### Crystals that contain zinc compared by band gap, transverse speed of sound, elastic constant C12 and volume per atom

For 10 crystals that contain zinc we calculated the band gap, transverse speed of sound, elastic constant C12 and volume per atom with PBEsol, using VASP. The results are collected in the table below. Be aware that PBEsol tends to give band gaps smaller than the measured values. Calculations of this kind do not tell us whether all of these crystals can be made, and some of them exist only on paper.

\begin{tabular}{lrrrr}
\hline
crystal & band gap (eV) & transverse speed of sound (km/s) & C12 (GPa) & volume per atom (Å³) \\
\hline
Mg2ZnCdO4 (P4/mmm) & 0.16 & 3.77 & 117.5 & 10.66 \\
LaZnPd2 (P6\_3/mmc) & 0.00 & 1.91 & 88.7 & 19.70 \\
MgZnO2 (I4\_1/amd) & 1.85 & 4.22 & 119.4 & 9.55 \\
HfZn (CsCl type) & 0.00 & 2.11 & 112.4 & 17.24 \\
ZnPb2Te3 (P-3m1) & 0.00 & 1.37 & 41.0 & 29.55 \\
Zn6TeS5 (P31m) & 1.71 & 2.61 & 53.9 & 20.52 \\
Mg3Zn2CdTe6 (P3m1) & 1.10 & 1.74 & 32.4 & 31.68 \\
Zn3Br4F2 (I4/mmm) & 1.63 & 1.89 & 26.4 & 23.98 \\
LaZnSi (P6\_3/mmc) & 0.00 & 3.22 & 45.0 & 21.74 \\
MgZn8CdO10 (P3m1) & 0.25 & 2.58 & 114.6 & 12.25 \\
\hline
\end{tabular}

The highest elastic constant C12 in the table belongs to MgZnO2, and the lowest elastic constant C12 belongs to Zn3Br4F2. Sorting by volume per atom and by elastic constant C12 gives broadly opposite orders, since crystals with a larger volume per atom tend to have a lower elastic constant C12. ZnPb2Te3 and Zn3Br4F2 go against this tendency. The volume per atom of ZnPb2Te3 (29.55 Å³) is larger than that of Zn3Br4F2 (23.98 Å³), yet its elastic constant C12 (41.0 GPa) is higher than the elastic constant C12 of Zn3Br4F2 (26.4 GPa). Splitting the table by whether the crystals contain oxygen gives a mean elastic constant C12 of 117.2 GPa for those 3 crystals and 57.1 GPa for the rest.